Here we turn to 13 point defects in crystals that contain gallium. Their maximum shift of a host atom and defect formation energy, as listed in the table, come from calculations with PBEsol performed in VASP 6.6.1.

| crystal | crystal structure | defect | max. shift of a host atom (Å) | defect formation energy (eV) |
|---|---|---|---|---|
| Al2GaInSb4 | Pm | In vacancy, cell of 31 atoms | 0.5 | 2.062 |
| Al2Ga2GeO8 | C2/m | Ga-on-Al antisite, cell of 26 atoms | 0.1 | 3.039 |
| Ga6AsN5 | P3m1 | N vacancy (site 2 of 5), cell of 35 atoms | 1.0 | 1.534 |
| LiGaSiO4 | C2/m | H interstitial, cell of 29 atoms | 0.5 | 2.278 |
| GaIn3As3P | Pmm2 | In vacancy (next to 4 As), cell of 31 atoms | 0.5 | 3.180 |
| GaIn5As5P | P3m1 | As vacancy (site 5 of 5), cell of 35 atoms | 0.5 | 2.342 |
| GaIn2SbAs2 | P3m1 | In vacancy (site 4 of 4), cell of 35 atoms | 0.6 | 1.377 |
| GaInN2 | P3m1 | In-on-Ga antisite (site 1 of 4), cell of 48 atoms | 0.2 | 0.910 |
| GaAlP2 | P-4m2 | Ga vacancy, cell of 31 atoms | 0.1 | 4.652 |
| Ga6SbAs3P2 | P3m1 | P-on-Ga antisite (site 5 of 6), cell of 36 atoms | 0.2 | 2.234 |
| GaInSbP | Pmm2 | Li interstitial, cell of 33 atoms | 0.1 | −0.349 |
| ScGaIn2O6 | R3 | In-on-Ga antisite, cell of 40 atoms | 0.2 | 0.877 |
| Ga4In4SbAs7 | Amm2 | As vacancy (site 3 of 5), cell of 31 atoms | 0.5 | 2.556 |

No clear relation between maximum shift of a host atom and defect formation energy emerges from this table. Of the crystals listed, 3 contain aluminium. Their mean defect formation energy is 3.251 eV, against 1.694 eV for the remainder.

Each defect is taken as neutral, and its energy is stated for atoms exchanged with the pure elements.